This page collects 17 crystals of three elements together with their Fermi velocity and density of states near the Fermi level, which we calculated with PBE using FLEUR MaX-R8.1. Structure relaxation was done separately with LDA before the calculations shown here. The mean atomic mass is included for reference and is fixed by the formula, not by any calculation.

| crystal | structure | mean Fermi velocity (×10⁵ m/s) | mean atomic mass (u) | DOS within 0.2 eV of the Fermi level (states/eV per atom) |
|---|---|---|---|---|
| VBC | P-6m2 | 4.497 | 25 | 0.63 |
| CoNiCu | P3m1 | 3.171 | 60 | 1.00 |
| Co2RuSi | Heusler | 2.395 | 62 | 1.22 |
| ZrWSi2 | Pmmm | 5.478 | 83 | 0.55 |
| SnPbSb2 | P-6m2 | 6.753 | 142 | 0.25 |
| TiNbGa2 | Pmmm | 4.720 | 70 | 0.50 |
| GaNiAs | half-Heusler | 6.986 | 68 | 0.32 |
| LiVS2 | P-3m1 | 3.038 | 31 | 0.42 |
| AuHgPd2 | Heusler | 8.143 | 153 | 0.29 |
| HfWB2 | Amm2 | 4.998 | 96 | 0.17 |
| TaNbC2 | R-3m | 7.630 | 74 | 0.33 |
| GaNiPd2 | Pmm2 | 2.805 | 85 | 0.72 |
| NaSmS2 | R-3m | 0.622 | 59 | 1.69 |
| La2ScHf | Pmm2 | 1.981 | 125 | 1.59 |
| NiGeAs | half-Heusler | 6.184 | 69 | 0.57 |
| Zn2TeSe | R-3m | 6.445 | 84 | 0.30 |
| ZrTiN2 | P-6m2 | 5.381 | 42 | 0.26 |

Sorting the table by density of states near the Fermi level shows the Fermi velocity mostly falling, so crystals with a higher density of states near the Fermi level usually have a lower Fermi velocity. TaNbC2 and HfWB2 break the pattern: TaNbC2 has the higher density of states near the Fermi level of the two (0.33 states/eV per atom versus 0.17 states/eV per atom), and still its Fermi velocity (7.630 ×10⁵ m/s) is higher than that of HfWB2 (4.998 ×10⁵ m/s). Of all the crystals in the table, NaSmS2 has the highest density of states near the Fermi level at 1.69 states/eV per atom, while HfWB2 has the lowest at 0.17 states/eV per atom.